The table below lists the density, lattice parameter a and density of states near the Fermi level of 6 crystals of space group P6/mmm that contain platinum, calculated with PBE in Quantum ESPRESSO 7.5. Unlike the other columns, the mean atomic mass is not calculated but is determined by the formula alone.

\begin{tabular}{lrrrr}
\hline
crystal & density (g/cm³) & a (Å) & DOS within 0.2 eV of the Fermi level (states/eV per atom) & mean atomic mass (u) \\
\hline
PtGe2 & 10.807 & 4.622 & 0.73 & 113.4 \\
CaPt5 & 15.197 & 5.384 & 0.61 & 169.2 \\
Li2Pt & 8.518 & 4.186 & 0.24 & 69.7 \\
LaPt5 & 16.256 & 5.443 & 0.71 & 185.7 \\
BaPt5 & 15.607 & 5.603 & 0.66 & 185.5 \\
SrPt5 & 15.426 & 5.482 & 0.62 & 177.2 \\
\hline
\end{tabular}

A tendency can be observed for the mean atomic mass to be higher in crystals whose lattice parameter a is larger, though not without exceptions. BaPt5 departs from this tendency: its lattice parameter a is larger than that of LaPt5 (5.603 Å against 5.443 Å), yet its mean atomic mass is lower (185.5 u against 185.7 u). The lattice parameter a increases monotonically along CaPt5 5.384 Å, SrPt5 5.482 Å, BaPt5 5.603 Å, a series in which one element descends a group of the periodic table.

PBE usually gives volumes slightly larger than measured ones, and therefore densities that are slightly too low.